The table below lists the density and volume per atom of 7 crystals of space group P-6m2, as calculated with PBE in VASP.

| crystal | density (g/cm³) | volume per atom (Å³) |
|---|---|---|
| B3C | 2.8 | 6.6 |
| AlH6 | 1.2 | 6.8 |
| Ir2Ru | 18.8 | 14.3 |
| Ti2Ga3 | 5.8 | 17.4 |
| In2SbN | 7.5 | 20.2 |
| SiSn2 | 6.2 | 23.7 |
| Al5As | 2.0 | 28.8 |

No consistent relation between the density and the volume per atom can be seen in these data. Dividing the mean atomic mass, in u, by the volume per atom, in Å³, and multiplying by 1.6605 gives the density in g/cm³.